Crystals that contain titanium: density of states near the Fermi level and Fermi velocity

The table below lists density of states near the Fermi level and Fermi velocity for 13 crystals that contain titanium, calculated with WC in Elk. The structures used were those relaxed previously with PBEsol, a separate method. Unlike the other columns, the mean atomic mass was not calculated but derived from the formula.

| crystal | structure | DOS within 0.2 eV of the Fermi level (states/eV per atom) | mean atomic mass (u) | mean Fermi velocity (×10⁵ m/s) |
|---|---|---|---|---|
| TiN | rock salt | 0.40 | 30.9 | 7.327 |
| TiCrC2 | R-3m | 0.47 | 31.0 | 2.906 |
| TiAl3 | P4/mmm | 0.75 | 32.2 | 3.848 |
| TiNbC2 | R-3m | 0.31 | 41.2 | 6.206 |
| ZrTiN2 | P4/mmm | 0.40 | 41.8 | 7.493 |
| TiMoC2 | P4/mmm | 0.41 | 42.0 | 6.260 |
| Ti3Cu | Cu3Au type | 1.67 | 51.8 | 1.658 |
| TiTaC2 | P4/mmm | 0.29 | 63.2 | 6.822 |
| TiTaC2 | R-3m | 0.30 | 63.2 | 6.793 |
| TiNb | CsCl type | 1.95 | 70.4 | 3.930 |
| TiTaCu2 | Pmmm | 0.92 | 89.0 | 4.032 |
| TiTaGe2 | P4/mmm | 0.70 | 93.5 | 3.937 |
| TiIr3 | Cu3Au type | 0.68 | 156.1 | 4.879 |

A higher Fermi velocity mostly goes together with a lower density of states near the Fermi level in this table. TiTaCu2 and TiCrC2 do not follow the tendency. The Fermi velocity is 4.032 ×10⁵ m/s for TiTaCu2 and 2.906 ×10⁵ m/s for TiCrC2, so higher for TiTaCu2, while the density of states near the Fermi level of TiTaCu2 (0.92 states/eV per atom) is higher than that of TiCrC2 (0.47 states/eV per atom). Another exception is found for ZrTiN2 and TiTaC2 (R-3m). Although ZrTiN2 has the higher Fermi velocity (7.493 ×10⁵ m/s, against 6.793 ×10⁵ m/s for TiTaC2 (R-3m)), its density of states near the Fermi level of 0.40 states/eV per atom is higher than that of TiTaC2 (R-3m), which is 0.30 states/eV per atom. TiNb and TiTaGe2 have nearly the same Fermi velocity (3.930 ×10⁵ m/s and 3.937 ×10⁵ m/s) but clearly different values of density of states near the Fermi level (1.95 states/eV per atom and 0.70 states/eV per atom). The highest density of states near the Fermi level in the table is that of TiNb, at 1.95 states/eV per atom, and the lowest is that of TiTaC2 (P4/mmm), at 0.29 states/eV per atom.